Listed here are 9 crystals that contain oxygen with their band gaps, as calculated with LDA in Quantum ESPRESSO 7.5. The structures used here had been relaxed beforehand with PBEsol, not with the method of the calculations themselves. Of the quantities listed, only the mean atomic mass is not a calculated value, because it is given by the formula.

| crystal | mean atomic mass (u) | band gap (eV) |
|---|---|---|
| MgZnCd2O4 (P4/mmm) | 47 | 0.00 |
| SrCuPbO3 (Imm2) | 68 | 0.00 |
| SiGeO4 (Pmmm) | 27 | 2.95 |
| MoTe2O9 (Cmmm) | 41 | 0.28 |
| MgGa2O4 (spinel) | 33 | 3.29 |
| Sr3TaGa3Si2O14 (P321) | 41 | 3.97 |
| TaSbO4 (Cmmm) | 61 | 0.91 |
| YTaO4 (P-4m2) | 56 | 2.33 |
| Mg2CrWO8 (Amm2) | 34 | 2.59 |

Where one crystal has a larger band gap than another, its mean atomic mass is usually lower. The mean atomic mass of Sr3TaGa3Si2O14 is higher than that of SiGeO4 (41 u against 27 u), even though Sr3TaGa3Si2O14 has the larger band gap (3.97 eV against 2.95 eV). Band gaps calculated with LDA are usually smaller than measured ones.